The table lists band gap and mean nearest-neighbour distance for 10 crystals that contain caesium. All values were calculated with PBE+D3(BJ) in VASP 6.6.1.

| crystal | structure | band gap (eV) | mean nearest-neighbour distance (Å) |
|---|---|---|---|
| CsBrF6 | R-3 | 3.97 | 2.06 |
| CsMgF3 | cubic perovskite | 6.87 | 2.28 |
| Cs2Na2Br2O | I4/mmm | 0.97 | 2.56 |
| CsRbInAgCl6 | F-43m | 0.94 | 2.79 |
| CsMgBr3 | P6_3/mmc | 4.19 | 2.90 |
| CsH | CsCl type | 2.69 | 3.28 |
| CsTlI3 | cubic perovskite | 0.00 | 3.34 |
| CsCl | rock salt | 4.95 | 3.49 |
| Cs2BrCl | P4/mmm | 4.64 | 3.63 |
| CsAu | CsCl type | 0.94 | 3.68 |

In this table, band gap and mean nearest-neighbour distance show no clear relation. The band gap of CsMgF3 is 6.87 eV, the largest here. The band gap of CsTlI3 is 0.00 eV, the smallest here.